## Calculated Debye temperature and band gap of crystals of space group Fm-3m that contain strontium

Calculated values of Debye temperature and band gap are given for 8 crystals of space group Fm-3m that contain strontium. All calculations were carried out in the unnamed plane-wave code at the PBEsol level.

```
crystal,elastic Debye temperature (K),band gap (eV)
BaSrHf2O6,494.9,3.6
BaSrZr2O6,553.6,3.2
BaSrTi2O6,651.8,1.8
Sr2ZrPdO6,551.0,1.4
Ba3Sr,111.2,0.0
Sr2TiRuO6,602.3,0.0
SrNb2PbO6,404.3,0.0
BaSrMn2O6,628.0,0.0
```

A steady rise of the band gap is found along the series BaSrTi2O6 1.8 eV, BaSrZr2O6 3.2 eV, BaSrHf2O6 3.6 eV, in which a single element is replaced by the next one down its group. No clear relation between the band gap and the Debye temperature is seen in this table.

It is not shown by calculations of this type that all of these crystals can be made. Some have so far only been described on paper.